This table records the maximum shift of a host atom and defect formation energy calculated for 8 zinc vacancies in crystals that contain selenium. MACE 0.3.16 was used with MACE-MPA-0+D3(BJ) throughout.

| crystal | crystal structure | defect | max. shift of a host atom (Å) | defect formation energy (eV) |
|---|---|---|---|---|
| MgZnSe2 | R-3m | Zn vacancy, cell of 27 atoms | 0.09 | 1.995 |
| Zn3CdSe2S2 | P3m1 | Zn vacancy (next to 4 Se), cell of 31 atoms | 0.17 | 2.720 |
| Zn6Te2Se3S | P3m1 | Zn vacancy (site 5 of 6), cell of 35 atoms | 0.19 | 2.590 |
| MgZnSeS | P3m1 | Zn vacancy, cell of 35 atoms | 0.19 | 3.195 |
| Zn2SeS | R3m | Zn vacancy (next to 3 S and 1 Se), cell of 27 atoms | 0.21 | 3.114 |
| Zn3HgTe2Se2 | Pmm2 | Zn vacancy (site 3 of 3), cell of 31 atoms | 0.24 | 1.613 |
| ZnCd3Te2Se2 | Cmm2 | Zn vacancy, cell of 31 atoms | 0.31 | 1.534 |
| ZnHgSeS | R3m | Zn vacancy (next to 4 S), cell of 47 atoms | 0.46 | 2.901 |

Sorting the crystals by maximum shift of a host atom did not bring the defect formation energies into any clear order. The maximum shift of a host atom ranged from 0.09 Å for the Zn vacancy in MgZnSe2 to 0.46 Å for the Zn vacancy in ZnHgSeS.

The defects were neutral, and their energies were for atoms exchanged with the pure elements.